Listed below are the net spin moment per atom and density of states near the Fermi level of 6 films that contain aluminium. The numbers come from calculations with r2SCAN as the method and VASP 6.6.1 as the code. The geometries come from a prior relaxation with PBEsol, a method other than the one used for the properties.

| crystal | crystal structure | film | net moment per atom (μB) | DOS within 0.2 eV of the Fermi level (states/eV per atom) |
|---|---|---|---|---|
| AlFe3(110) | Fm-3m | 4.0 Å | 1.88 | 0.786 |
| Ta5Al6Co9(0001) | – | 10 Å, Al at the surface | 0.19 | 0.357 |
| Mn2AlW(110) | Heusler | 6.2 Å | 1.00 | 0.600 |
| AlCo2Cu2(110) | Imm2 | 8.3 Å | 0.63 | 0.539 |
| Al2Ni9Ge(0001) | P-3m1 | 12.2 Å | 0.22 | 0.710 |
| Al3Co(11-20) | R-3m | 5.6 Å | 0.33 | 0.499 |

The largest net spin moment per atom in this set belongs to AlFe3(110) (1.88 μB) and the smallest to Ta5Al6Co9(0001) (0.19 μB). Crystals with a higher density of states near the Fermi level tend to have a larger net spin moment per atom as well. The density of states near the Fermi level of Al2Ni9Ge(0001) is higher than that of AlCo2Cu2(110), 0.710 states/eV per atom compared with 0.539 states/eV per atom, and still its net spin moment per atom is smaller: 0.22 μB for Al2Ni9Ge(0001), 0.63 μB for AlCo2Cu2(110). Splitting the table into the 3 crystals that contain cobalt and the rest gives mean net spin moment per atom values of 0.38 μB and 1.03 μB.